### Table of mean nearest-neighbour distance, minimum direct gap, ionisation energy and electron affinity for films that contain zinc

This entry gives the calculated mean nearest-neighbour distance, minimum direct gap, ionisation energy and electron affinity for 12 films that contain zinc, obtained with r2SCAN in the unnamed plane-wave code.

```
crystal            crystal structure                    film  mean nearest-neighbour distance (Å)  minimum direct gap (eV)  ionisation energy (eV)  electron affinity (eV)
ZnCN2(110)                     I-42d                  12.4 Å                                 1.40                    3.900                     6.3                    2.83
Na2HfZnO4(010)                  C2/m                   7.8 Å                                 2.08                    2.226                     4.3                    2.17
Mg3Zn2CdO6(10-10)               P31m                   5.0 Å                                 1.91                    2.546                     6.1                    3.56
ZnSnF6(10-10)                    R-3                   7.6 Å                                 1.93                    2.997                     8.8                    5.84
Zn2Cd2SeS3(11-20)                R3m                  10.0 Å                                 2.39                    2.129                     6.1                    3.98
ZnTe(11-20)                   P6_422                  11.4 Å                                 2.62                    0.752                     5.0                    4.28
ZnSnO3(001)                     C2/m                   5.9 Å                                 1.93                    2.648                     7.9                    5.36
CaZn2CdO4(110)                     –  9 Å, Ca at the surface                                 2.15                    1.757                     4.0                    3.18
MgZnHgTe3(11-20)                P3m1                   9.0 Å                                 2.69                    1.767                     5.5                    3.76
Zn2SeS(11-20)                   P3m1                   5.8 Å                                 2.32                    3.012                     6.3                    3.28
Y2ZnNiO6(11-20)                  R-3                  10.9 Å                                 1.94                    0.850                     6.6                    5.71
ZnAl4As4Se(11-20)                R3m                   6.0 Å                                 2.41                    0.719                     5.5                    4.82
```

A larger minimum direct gap generally goes along with a smaller mean nearest-neighbour distance in this table, although the trend is not strict. One exception involves Zn2Cd2SeS3(11-20) and Y2ZnNiO6(11-20). The minimum direct gap of Zn2Cd2SeS3(11-20) (2.129 eV) exceeds that of Y2ZnNiO6(11-20) (0.850 eV), while its mean nearest-neighbour distance (2.39 Å) is larger than that of Y2ZnNiO6(11-20) (1.94 Å). No crystal here exceeds ZnCN2(110) in minimum direct gap (3.900 eV), and none falls below ZnAl4As4Se(11-20) (0.719 eV). The minimum direct gap hardly differs between CaZn2CdO4(110) and MgZnHgTe3(11-20), at 1.757 eV and 1.767 eV, while the mean nearest-neighbour distance differs clearly, at 2.15 Å and 2.69 Å.